## Point defects in crystals that contain silicon: change in volume per atom, distance to the site's neighbours and maximum gap near the Fermi level

Calculations with r2SCAN in VASP gave the change in volume per atom, distance to the site's neighbours and maximum gap near the Fermi level of the 10 point defects in crystals that contain silicon in this table.

| crystal | crystal structure | defect | change in volume (%) | mean distance to neighbours (Å) | max. gap near the Fermi level (eV) |
|---|---|---|---|---|---|
| TiSiO4 | F-43m | Ga-doped, cell of 24 atoms | 4.53 | 1.812 | 4.627 |
| SiO2 | rutile | 12.5% H | 3.45 | 1.927 | 3.225 |
| SiC | R3m | 3.57% Sb | 1.64 | 2.056 | 2.031 |
| CdSiP2 | I-42d | Mg-doped, cell of 32 atoms | -0.27 | 2.534 | 1.610 |
| SiGe | I2_12_12_1 | Sb-doped, cell of 32 atoms | 1.82 | 2.597 | 0.654 |
| Si7Ge | Amm2 | As-doped, cell of 32 atoms | -0.30 | 2.424 | 0.561 |
| SiGe4 | C2/m | 16.7% As | 1.28 | 2.502 | 0.484 |
| Si4Ge | Cm | 25% Ga | 0.23 | 2.407 | 0.422 |
| Si3Sn | P-4m2 | Al-doped, cell of 32 atoms | -1.11 | 2.443 | 0.366 |
| SiGe7 | P3m1 | Al-doped, cell of 32 atoms | 0.67 | 2.449 | 0.251 |

As a tendency, the maximum gap near the Fermi level is larger where the change in volume per atom is larger. An exception: SiGe4 with 16.7% As has a larger change in volume per atom than Mg-doped CdSiP2 (1.28 % against -0.27 %), and still its maximum gap near the Fermi level of 0.484 eV is smaller than that of Mg-doped CdSiP2, 1.610 eV.